For 11 crystals that contain chlorine, we collect here the static permittivity and formation energy as calculated with PBE using Quantum ESPRESSO 7.5.

| crystal | static relative permittivity | formation energy (eV/atom) |
|---|---|---|
| Cs2AgSbCl6 (Fm-3m) | 15.39 | -1.3367 |
| CdHClO (P6_3mc) | 8.42 | -1.1021 |
| K3BrCl2 (Immm) | 5.67 | -1.9485 |
| Na4H3Cl (Pm-3m) | 48.30 | -0.5425 |
| NaCl (CsCl type) | 21.22 | -1.6895 |
| AlCl3 (R-3c) | 13.25 | -1.3893 |
| TlCl (rock salt) | 23.69 | -1.0536 |
| Na2HCl (R-3m) | 10.42 | -0.9799 |
| Na3LiBr2Cl2 (Cmm2) | 4.22 | -1.6936 |
| Rb3BrCl2 (P-6m2) | 5.84 | -1.9112 |
| Cs3BrCl2 (P-6m2) | 6.44 | -1.9458 |

The formation energy and the static permittivity tend to rise together, with a higher formation energy generally accompanied by a higher static permittivity. Still, there are departures from the trend, such as CdHClO and NaCl. Here CdHClO has the higher formation energy, at -1.1021 eV/atom against -1.6895 eV/atom, while its static permittivity is lower, at 8.42 against 21.22. Of all entries, Na4H3Cl shows the highest static permittivity, 48.30, and Na3LiBr2Cl2 the lowest, 4.22. On average, the static permittivity comes to 5.54 for the 4 crystals that contain bromine and to 20.10 for the others.